Crystals of space group R3 that contain oxygen: density, band gap and mean nearest-neighbour distance

All values in the table below are results of calculations with LDA in VASP. They give the density, band gap and mean nearest-neighbour distance of 10 crystals of space group R3 that contain oxygen.

| crystal | density (g/cm³) | band gap (eV) | mean nearest-neighbour distance (Å) |
|---|---|---|---|
| ScAl3O6 | 4.082 | 5.13 | 1.8739 |
| ScFe2BiO6 | 7.247 | 0.00 | 1.9663 |
| Mg2SiGeO6 | 4.501 | 4.94 | 1.8401 |
| LaScAlInO6 | 6.153 | 2.90 | 1.9872 |
| Ag2BiPO6 | 7.555 | 0.00 | 1.8732 |
| SrSc2TiO6 | 4.507 | 3.46 | 2.0199 |
| CoGeBi2O6 | 9.294 | 0.00 | 1.9995 |
| Li2NbOsO6 | 6.494 | 0.00 | 1.9414 |
| YScAlInO6 | 5.406 | 3.90 | 1.9894 |
| GdGa3O6 | 7.351 | 2.88 | 1.9558 |

Of the crystals listed, 3 contain bismuth. Their mean band gap is 0.00 eV, while that of the others is 3.32 eV. A larger band gap goes, as a rule, with a lower density. The tendency does not hold for GdGa3O6 and Li2NbOsO6. With a band gap of 2.88 eV, GdGa3O6 exceeds Li2NbOsO6 (0.00 eV), but the density of GdGa3O6, 7.351 g/cm³, is higher than that of Li2NbOsO6, 6.494 g/cm³.